This table holds electron affinity and band gap for 6 films with (10-10) faces, each obtained from LDA calculations run in PySCF 2.15.1. The calculations used structures previously relaxed with PBEsol.

```
crystal	crystal structure	film	electron affinity (eV)	band gap (eV)
Sn3Se2S(10-10)	P-3m1	10.8 Å	4.58	0.2
CdTe(10-10)	wurtzite	15.9 Å	4.00	1.1
HgS(10-10)	P3_221	11.9 Å	4.72	1.4
GaN(10-10)	wurtzite	11.0 Å	4.44	1.6
ZnSe(10-10)	wurtzite	3.4 Å	3.51	2.3
LiBr(10-10)	wurtzite	3.6 Å	2.36	5.2
```

Where the band gap is larger, the electron affinity is usually smaller. Counterexample: HgS(10-10), band gap 1.4 eV, electron affinity 4.72 eV, against Sn3Se2S(10-10), band gap 0.2 eV, electron affinity 4.58 eV. The band gap is larger for HgS(10-10), the electron affinity larger.